This page collects maximum shift of a host atom, defect formation energy and outward shift of the neighbours for 17 point defects in crystals that contain boron. All values come from PET-OMat-S calculations in UPET.

| crystal | crystal structure | defect | max. shift of a host atom (Å) | defect formation energy (eV) | mean outward shift of neighbours (Å) |
|---|---|---|---|---|---|
| BaAlBO3F2 | P-62c | Al vacancy, cell of 47 atoms | 0.3 | 11.76 | 0.28 |
| GaPbBO4 | Pnma | B vacancy, cell of 27 atoms | 0.5 | 10.23 | 0.35 |
| GaBO3 | R-3c | Ga vacancy, cell of 39 atoms | 0.2 | 9.27 | 0.16 |
| ZrB2 | P6/mmm | Zr vacancy, cell of 23 atoms | 0.0 | 5.25 | −0.01 |
| Ga2B3N5 | Cm | N vacancy (site 5 of 5), cell of 29 atoms | 0.4 | 3.66 | 0.21 |
| TiCrMo2B4 | Amm2 | Mo vacancy, cell of 23 atoms | 0.1 | 3.42 | −0.01 |
| GaB2AsN2 | Cm | N vacancy (4-fold site), cell of 35 atoms | 0.9 | 3.36 | 0.63 |
| GdB6 | Pm-3m | B vacancy, cell of 27 atoms | 0.1 | 2.97 | −0.05 |
| LaNi2B2C | I4/mmm | B vacancy, cell of 29 atoms | 0.2 | 2.78 | 0.19 |
| YB2C2 | P4/mbm | B vacancy, cell of 39 atoms | 0.2 | 2.78 | 0.10 |
| SnPbB2O6 | R-3 | Pb-on-Sn antisite, cell of 40 atoms | 0.1 | 2.58 | 0.10 |
| AlBAs2 | R3m | As-on-Al antisite, cell of 28 atoms | 0.2 | 1.99 | 0.10 |
| TiNbB4 | P6/mmm | B vacancy, cell of 53 atoms | 0.1 | 1.86 | 0.05 |
| MgAl3B8 | Pmmm | Al vacancy (site 2 of 2), cell of 47 atoms | 0.1 | 0.49 | 0.02 |
| Ga3BAs4 | P3m1 | B vacancy, cell of 31 atoms | 0.4 | 0.17 | 0.09 |
| BAs | – | As-on-B antisite, sheet, cell of 32 atoms | 0.5 | −0.59 | 0.03 |
| AlBN2 | R3m | Al-on-B antisite, cell of 28 atoms | 0.2 | −1.30 | 0.21 |

In most cases, a larger outward shift of the neighbours goes together with a larger maximum shift of a host atom. One departure is seen for the B vacancy in LaNi2B2C, whose outward shift of the neighbours of 0.19 Å is larger than the 0.03 Å of the As-on-B antisite in BAs, while its maximum shift of a host atom of 0.2 Å is smaller than the 0.5 Å of the As-on-B antisite in BAs. The Al-on-B antisite in AlBN2 and the B vacancy in Ga3BAs4 likewise go against it. With 0.21 Å, the Al-on-B antisite in AlBN2 has a larger outward shift of the neighbours than the B vacancy in Ga3BAs4 with 0.09 Å, yet the maximum shift of a host atom of the Al-on-B antisite in AlBN2 (0.2 Å) is smaller than that of the B vacancy in Ga3BAs4 (0.4 Å). The outward shift of the neighbours ranges from −0.05 Å for the B vacancy in GdB6 to 0.63 Å for the N vacancy in GaB2AsN2. Each defect is neutral, and its energy counts atoms exchanged with the pure elements.